Set out below are the shear modulus, Debye temperature and elastic constant C11 of 18 crystals of space group P4/mmm. Every value was calculated with SevenNet, using SevenNet-l3i5.

| crystal | shear modulus (GPa) | elastic Debye temperature (K) | C11 (GPa) |
|---|---|---|---|
| In2Pd | 9.0 | 124.8 | 77 |
| Cs2CuPBr6 | 14.0 | 185.5 | 55 |
| RbLaSn2S6 | 22.7 | 261.7 | 83 |
| Al6CuW | 26.9 | 296.8 | 168 |
| RbKZn2F6 | 34.5 | 388.2 | 118 |
| Ca6SiGeO2 | 37.9 | 431.0 | 120 |
| ZnAlW2 | 42.7 | 251.0 | 325 |
| Rb2Hf2O5 | 42.8 | 328.6 | 170 |
| TaCo2Ru | 45.9 | 272.6 | 316 |
| KRu2BiO6 | 46.8 | 368.0 | 237 |
| SnPbSO2 | 49.6 | 330.4 | 215 |
| NiRuSi2 | 51.4 | 386.8 | 306 |
| Ti2MnIr | 51.6 | 315.1 | 227 |
| Ni5SiAs | 57.0 | 394.4 | 238 |
| Ca3MnO4 | 65.8 | 587.1 | 202 |
| NiPtRu2 | 69.0 | 313.3 | 288 |
| ZrTiSn2O6 | 72.4 | 493.7 | 260 |
| La2MgSiO6 | 100.0 | 589.7 | 291 |

Of the crystals in the table, La2MgSiO6 has the highest shear modulus, at 100.0 GPa, and In2Pd the lowest, at 9.0 GPa. On the whole, crystals with a higher shear modulus also have a higher Debye temperature, though the tendency is not without exceptions.

The tendency does not hold for NiPtRu2 and Ca6SiGeO2. Although the shear modulus of NiPtRu2 is higher (69.0 GPa as against 37.9 GPa), its Debye temperature of 313.3 K is lower than the 431.0 K of Ca6SiGeO2. A similar departure is seen for Ti2MnIr relative to RbKZn2F6: with a shear modulus of 51.6 GPa against 34.5 GPa, Ti2MnIr has the higher value, and yet its Debye temperature is lower, 315.1 K compared with 388.2 K for RbKZn2F6. Calculations of this kind do not reveal whether all of these crystals can actually be made, and some of them exist only on paper.